Calculated mean nearest-neighbour distance and surface energy in films that contain gold

Here 13 films that contain gold are listed with mean nearest-neighbour distance and surface energy. These values were calculated in VASP with PBE.

\begin{tabular}{lrrrr}
\hline
crystal & crystal structure & film & mean nearest-neighbour distance (Å) & surface energy (J/m²) \\
\hline
In2AuSn2(001) & C2/m & 6.4 Å & 2.964 & 0.3 \\
CuAuSn8(010) & C222 & 11.8 Å & 2.783 & 0.3 \\
CdAuSb(110) & half-Heusler & 7.1 Å & 2.804 & 0.5 \\
Mg3Au(0001) & P-3c1 & 4.3 Å & 2.749 & 0.8 \\
CoAuAs2S2(100) & P2\_1 & 11.8 Å & 2.341 & 0.4 \\
ScAuGe(100) & P4/nmm & 11.9 Å & 2.735 & 0.7 \\
La2ZnAu(110) & P4/mmm & 8.0 Å & 3.180 & 0.8 \\
LuAuSn(110) & half-Heusler & 11.8 Å & 2.860 & 1.2 \\
LiAuO(100) & I4/mmm & 9.2 Å & 1.985 & 1.6 \\
Au3Bi(100) & Pmmn & 11.6 Å & 2.890 & 0.6 \\
CuAuSb2(10-10) & P-3m1 & 7.5 Å & 2.662 & 0.3 \\
ZnAuGe2(010) & Pmn2\_1 & 13.0 Å & 2.645 & 0.4 \\
LuAuGe(11-20) & P6\_3mc & 8.9 Å & 2.680 & 1.2 \\
\hline
\end{tabular}

Sorting the table by the surface energy does not bring the mean nearest-neighbour distances into any clear order.